**Computed formation energy, minimum direct gap and Young's modulus for crystals that contain bismuth**

Each of the 15 crystals that contain bismuth in the table was calculated with PBEsol using the unnamed plane-wave code, and the columns give their formation energy, minimum direct gap and Young's modulus.

| crystal | structure | formation energy (eV/atom) | minimum direct gap (eV) | Young's modulus (GPa) |
|---|---|---|---|---|
| K3Bi | Fm-3m | -0.368 | 0.3 | 17 |
| In3BiS6 | P2_1/m | -0.536 | 1.5 | 47 |
| Sr2ZnBiP | P2_1/m | -0.828 | 0.3 | 49 |
| CuBiPCl | Pmn2_1 | -0.226 | 0.8 | 52 |
| LiBiO3 | R-3 | -1.245 | 1.5 | 52 |
| RbNaBi2F8 | P2/m | -2.538 | 4.5 | 55 |
| TlBiS2 | P6_3/mmc | -0.434 | 0.4 | 57 |
| Li9Bi2Sb | Immm | -0.596 | 0.6 | 58 |
| In2Ag3BiO6 | C2/m | -0.966 | 2.0 | 76 |
| Bi2SeO2 | I4/mmm | -1.027 | 1.4 | 91 |
| Bi2SeO6 | Ccce | -1.079 | 2.2 | 116 |
| Li4TaV2BiO12 | R3 | -2.144 | 1.6 | 135 |
| NbBiO4 | Cmmm | -2.022 | 1.4 | 160 |
| NaHf2BiO6 | R3 | -2.693 | 3.3 | 176 |
| AlBiO3 | R3c | -2.164 | 2.9 | 202 |

If the crystals are compared in pairs, the one with the higher formation energy mostly has the lower Young's modulus. Bi2SeO6 and RbNaBi2F8 go against this trend. Bi2SeO6 has the higher formation energy of the two (-1.079 eV/atom against -2.538 eV/atom), yet its Young's modulus, 116 GPa, is higher than that of RbNaBi2F8, 55 GPa. Averaged over the 8 crystals that contain oxygen, the Young's modulus is 126 GPa. For the remaining crystals the mean is 48 GPa. The highest Young's modulus in the table belongs to AlBiO3 (202 GPa), the lowest to K3Bi (17 GPa).